Mean nearest-neighbour distance and density across crystals of space group P-3m1 that contain carbon

Below are 11 crystals of space group P-3m1 that contain carbon. The mean nearest-neighbour distance and density shown for them are LDA results from VASP. The mean atomic mass is the exception among the columns. It follows from the formula alone.

| crystal | mean nearest-neighbour distance (Å) | mean atomic mass (u) | density (g/cm³) |
|---|---|---|---|
| HfTaC2 | 2.27 | 96 | 13.3 |
| Ta2NbC3 | 2.21 | 82 | 12.5 |
| ZrTaC2 | 2.25 | 74 | 10.6 |
| TaNb2CN2 | 2.18 | 68 | 10.5 |
| TaVCrC | 2.19 | 74 | 10.4 |
| HfTi2CN2 | 2.15 | 52 | 8.6 |
| Nb4AlRuC2 | 2.31 | 65 | 7.9 |
| Nb2VCN2 | 2.13 | 46 | 7.6 |
| ZrNbC2 | 2.27 | 52 | 7.4 |
| Na2PdC2 | 1.92 | 35 | 3.4 |
| K2PdC2 | 2.06 | 42 | 3.1 |

Nb4AlRuC2 has the largest mean nearest-neighbour distance here, 2.31 Å. Na2PdC2 has the smallest, 1.92 Å. Now compare the mean atomic mass with the mean nearest-neighbour distance. Crystals whose mean atomic mass is higher mostly have a larger mean nearest-neighbour distance too. This is a tendency, not a strict rule. Compare Ta2NbC3 with Nb4AlRuC2. The mean atomic mass is 82 u for Ta2NbC3 and 65 u for Nb4AlRuC2. The mean nearest-neighbour distance is 2.21 Å for Ta2NbC3 and 2.31 Å for Nb4AlRuC2. So here the trend breaks, since the mean nearest-neighbour distance of Ta2NbC3 is smaller. The same thing happens with TaVCrC and ZrNbC2. TaVCrC has a mean atomic mass of 74 u, and ZrNbC2 has 52 u. That gives TaVCrC the higher mean atomic mass. But in mean nearest-neighbour distance it is 2.19 Å against 2.27 Å, so TaVCrC's mean nearest-neighbour distance is smaller.

Calculations like these do not tell us whether all of these crystals can be made. Some of them exist only on paper.